Minimum direct gap and volume per atom for crystals that contain magnesium: calculated values

Below, the minimum direct gap and volume per atom are listed for 11 crystals that contain magnesium. These values were obtained from calculations with PBEsol+D3(BJ)-ATM in the unnamed code.

```
crystal,structure,minimum direct gap (eV),volume per atom (Å³)
MgSiAs2,I-42d,0.965,22.65
MgS,rock salt,3.944,16.85
MgH2,rutile,4.475,9.75
CaMg2Sb2,P-3m1,1.415,26.61
MgF2,rutile,6.988,10.82
MgCl2,rutile,4.696,21.02
MgBr2,rutile,3.226,25.39
CaMg2Bi2,P-3m1,0.679,28.19
Mg4TeSe3,Pm-3m,1.256,20.94
NaMgP,P4/nmm,1.830,20.16
NaMgAs,P4/nmm,1.194,21.63
```

The largest volume per atom in the table is found for CaMg2Bi2 (28.19 Å³), and the smallest for MgH2 (9.75 Å³). A tendency can be seen for the minimum direct gap to be smaller where the volume per atom is larger. An exception is seen with MgBr2 and Mg4TeSe3: MgBr2 has the larger volume per atom (25.39 Å³ against 20.94 Å³), yet its minimum direct gap (3.226 eV) is larger than that of Mg4TeSe3 (1.256 eV). A clear difference in minimum direct gap (4.696 eV against 1.256 eV) is found between MgCl2 and Mg4TeSe3, even though their volumes per atom (21.02 Å³ and 20.94 Å³) are close.